The table below lists the surface energy and mean nearest-neighbour distance of 13 films with (110) faces, and every value in it was calculated with MEAM in LAMMPS 22 Jul 2025.

```
crystal,crystal structure,film,surface energy (J/m²),mean nearest-neighbour distance (Å)
Mo(110),bcc,20.1 Å,2.844,2.7249
FePt(110),P4/mmm,9.5 Å,2.762,2.6041
Co3Pd2(110),I4/mmm,5.5 Å,2.167,2.5114
Co2Pd(110),I4/mmm,9.4 Å,2.148,2.4714
FeNi(110),P4/mmm,8.7 Å,2.088,2.4606
Fe3CoNi2(110),Pmmm,6.2 Å,2.013,2.4458
Ti3Pd5(110),P4/mmm,11.7 Å,2.012,2.6689
Ni4W(110),I4/m,4.0 Å,2.005,2.4331
Ni3Pd2(110),I4/mmm,3.8 Å,1.798,2.4730
AlCo(110),CsCl type,10.0 Å,1.772,2.4223
MnCo2Ni(110),Pmm2,6.1 Å,1.646,2.4559
NiCu(110),P4/mmm,5.3 Å,1.616,2.4815
Ca(110),fcc,11.7 Å,0.473,3.8213
```

Reading down the column, we find that the surface energy is highest for Mo(110), at 2.844 J/m², and lowest for Ca(110), at 0.473 J/m². Knowing the mean nearest-neighbour distance of a crystal in this table does not tell us much about its surface energy, since the two show no clear relation here.